Calculations with PBE+D3(BJ), carried out in SIESTA, provided the formation energy, volume per atom and minimum direct gap of the 14 crystals that contain indium given in the table. The mean atomic mass depends only on the chemical formula and is therefore not a result of the calculations.

```
crystal	structure	formation energy (eV/atom)	volume per atom (Å³)	minimum direct gap (eV)	mean atomic mass (u)
Cs2InAgBr6	Fm-3m	-1.52	33.879	0.2	97
InAlSb2	F-43m	-0.06	32.300	0.5	96
Al2Ga2InSb5	Imm2	-0.08	30.529	0.4	92
Cs2InAgCl6	Fm-3m	-1.68	29.324	1.0	70
AlInSbAs	R3m	-0.18	29.115	0.2	85
AlIn7P8	P-42m	-0.24	25.237	1.0	67
GaInAsP	I2_12_12_1	-0.26	24.460	0.6	73
AlGa3In2P6	P3m1	-0.32	22.360	0.9	54
AlGaIn2S6	P-6m2	-0.79	21.115	0.3	52
Cs2InAgF6	Fm-3m	-2.55	19.120	2.0	60
GaInN2	Cm	-0.35	13.753	0.4	53
LiInF4	R-3m	-2.82	11.793	3.9	33
Al2GaInO6	Cm	-2.26	10.805	2.2	33
AlInO3	R-3c	-2.31	10.142	2.0	38
```

Along the series Cs2InAgF6 2.0 eV, Cs2InAgCl6 1.0 eV, Cs2InAgBr6 0.2 eV, in which one element is replaced by the one below it in the same group, the minimum direct gap decreases at each step. The mean atomic masses and minimum direct gaps in the table are broadly anticorrelated: crystals with a higher mean atomic mass mostly show a smaller minimum direct gap. This trend is not followed by Cs2InAgCl6 and AlGaIn2S6. For Cs2InAgCl6, the mean atomic mass is 70 u and the minimum direct gap is 1.0 eV, while for AlGaIn2S6 they are 52 u and 0.3 eV. Thus the mean atomic mass of Cs2InAgCl6 is higher, but its minimum direct gap is larger. The mean minimum direct gap amounts to 0.4 eV for the 3 crystals that contain antimony and to 1.3 eV for all other crystals in the table.